Below you will find 11 crystals of space group R-3m that contain oxygen. Their Poisson's ratio, Debye temperature, bulk modulus and density were calculated with SevenNet-0, and SevenNet was the program used.

```
crystal     Poisson's ratio  elastic Debye temperature (K)  bulk modulus (GPa)  density (g/cm³)
Zr2CO                  0.32                            491              196.51            6.853
Zr3GeO8                0.33                            548              210.34            6.005
KAsO2                  0.30                            435               91.39            4.202
Sc3Zn2AlO8             0.30                            585              150.99            4.294
Cu3AgO2                0.43                            185               77.93            6.517
KSbO2                  0.28                            318               54.49            4.718
NiCu5O8                0.43                            296              142.72            5.830
Cr3FeCo2O8             0.37                            453              160.71            4.953
MgGeO2                 0.36                            442              136.07            4.814
KBiO2                  0.27                            277               57.25            6.449
CaZr4O8                0.30                            339               62.25            4.364
```

A quick scan shows that the bulk modulus ranges from 54.49 GPa for KSbO2 up to 210.34 GPa for Zr3GeO8. As a general pattern, the Debye temperature tends to be higher where the bulk modulus is higher. Some crystals may not follow it. Looking closely, Cu3AgO2 and KSbO2 do not fit the pattern. The bulk modulus is 77.93 GPa for Cu3AgO2 and 54.49 GPa for KSbO2, while the Debye temperature is 185 K for Cu3AgO2 and 318 K for KSbO2, so the Debye temperature of Cu3AgO2 is lower.